### Surface energy, mean nearest-neighbour distance and work function of films that contain germanium

The following table gives the surface energy, mean nearest-neighbour distance and work function for 21 films that contain germanium. Every entry is the result of an r2SCAN calculation performed with GPAW.

```
crystal,crystal structure,film,surface energy (J/m²),mean nearest-neighbour distance (Å),work function (eV)
GeC5(11-20),P3m1,6.9 Å,1.22,1.5547,5.160
Si2GeC5(010),Cm,4.5 Å,2.51,1.6451,5.257
GeC(001),rock salt,15.2 Å,0.84,2.1537,4.618
CoGe(001),P2_13,4.6 Å,1.37,2.3253,4.579
TiCoSiGe(100),Pmn2_1,3.8 Å,1.48,2.3456,4.666
TiNiSiGe(100),Pmn2_1,5.8 Å,1.28,2.4233,4.495
Pt2SiGe(100),Pmn2_1,3.6 Å,0.98,2.4371,4.997
PdRuGe2(010),Pmn2_1,11.6 Å,2.11,2.4845,4.798
ZrTiSi2Ge2(100),C2,4.4 Å,1.26,2.5029,4.060
MoSiGe(010),Fdd2,4.4 Å,1.77,2.5073,4.338
PdGe(010),Pnma,3.6 Å,1.00,2.5099,4.918
VWSi2Ge2(110),P4/mmm,4.6 Å,1.77,2.5250,4.522
Ti2SiGe(100),Pmn2_1,3.7 Å,1.77,2.5275,4.373
W2Si3Ge(010),Amm2,4.6 Å,2.15,2.5362,4.540
ZnRu2Ge(110),P4/mmm,6.3 Å,1.70,2.5418,4.699
LaRhGe3(100),I4mm,6.6 Å,1.02,2.5829,3.973
CaPd2Ge2(100),I4/mmm,8.5 Å,1.08,2.5840,4.095
TiGe2(010),Fddd,4.3 Å,1.43,2.6127,4.713
NaAlGe(100),P4/nmm,6.2 Å,0.70,2.7350,3.740
Hf2Ge(101),I4/mcm,10.2 Å,2.13,2.7552,3.508
SrGe2(11-20),CdI2 type,8.4 Å,0.67,2.7739,3.566
```

No crystal in the table exceeds SrGe2(11-20) in mean nearest-neighbour distance (2.7739 Å), and none falls below GeC5(11-20) (1.5547 Å). There is a tendency, though not a strict one, for the work function to decrease as the mean nearest-neighbour distance increases.

Consider TiGe2(010) and ZrTiSi2Ge2(100). The mean nearest-neighbour distance is 2.6127 Å for TiGe2(010) and 2.5029 Å for ZrTiSi2Ge2(100), so TiGe2(010) has the larger mean nearest-neighbour distance. Its work function, however, is larger: 4.713 eV, as against 4.060 eV. ZrTiSi2Ge2(100) and PdGe(010) have nearly the same mean nearest-neighbour distance, 2.5029 Å and 2.5099 Å, but clearly different work functions: 4.060 eV and 4.918 eV.